The table lists the densities of states near the Fermi level of 18 crystals that contain germanium, calculated with PBE in GPAW. The geometries come from a prior relaxation with PBEsol. The mean atomic masses were not computed but derived from the formulas.

```
crystal            mean atomic mass (u)  DOS within 0.2 eV of the Fermi level (states/eV per atom)
CuGe2 (I4/mcm)                    69.60                                                      0.360
NbCrGe (P-62m)                    72.51                                                      0.563
W4GeC3 (P-43m)                   105.50                                                      0.462
Ni3IrSi2Ge2 (Pm)                  71.22                                                      0.284
HfNiSiGe (Pmn2_1)                 84.47                                                      0.314
Pt2SiGe (P2_1/m)                 122.72                                                      0.243
Si3Ge2PbC2 (Amm2)                 57.59                                                      0.246
Ge3C (P3m1)                       57.48                                                      0.169
Co2Pd2Si3Ge (Pm)                  60.95                                                      0.292
Si2Ge5C (P3m1)                    53.92                                                      0.085
TiPdGe2 (Pmn2_1)                  74.89                                                      0.350
Hf2Si3Ge (C2)                     85.64                                                      0.305
TiMoGe (P-62m)                    72.15                                                      0.868
Ni2SiGe (P2_1)                    54.53                                                      0.367
SiGe2Pb (P3m1)                    95.14                                                      0.188
CoNiSiGe (Pm)                     54.59                                                      0.361
CoPdGe2 (P2_1)                    77.65                                                      0.508
Si3Ge2SnC2 (Pmm2)                 46.53                                                      0.219
```

TiMoGe has the highest density of states near the Fermi level in the table (0.868 states/eV per atom), and Si2Ge5C has the lowest density of states near the Fermi level (0.085 states/eV per atom). No consistent trend connects the densities of states near the Fermi level to the mean atomic masses in this set. A mean density of states near the Fermi level of 0.264 states/eV per atom holds for the 11 crystals that contain silicon. The rest average 0.469 states/eV per atom. The mean atomic mass hardly separates Ni3IrSi2Ge2 (71.22 u) from TiMoGe (72.15 u), while the density of states near the Fermi level does, with 0.284 states/eV per atom against 0.868 states/eV per atom.